For 8 crystals that contain bismuth, the formation energies were calculated with r2SCAN+D3(BJ) using GPAW 26.7.0. The results are given in the table below. The values of mean atomic mass were taken from the formulas and were not part of the computed results.

```
crystal             mean atomic mass (u)  formation energy (eV/atom)
InBi2SbS6 (Cm)                      84.7                       -0.49
PdBi2 (I4/mmm)                     174.8                       -0.17
BiS2 (C2/m)                         91.0                       -0.44
BiI (zinc blende)                  167.9                        0.53
BiSbTe3 (Cm)                       142.7                       -0.19
BiSbS4 (P1)                         76.5                       -0.39
Bi3Sb3Se4S2 (P3m1)                 114.4                       -0.25
CaMg2BiN (P4/mmm)                   62.3                       -0.85
```

The formation energy ranged from -0.85 eV/atom for CaMg2BiN to 0.53 eV/atom for BiI. Crystals with a higher formation energy generally had a higher mean atomic mass, although the trend was not strict. For BiI and PdBi2, the relation was reversed: BiI had the higher formation energy (0.53 eV/atom, compared with -0.17 eV/atom), yet its mean atomic mass (167.9 u) was lower than that of PdBi2 (174.8 u).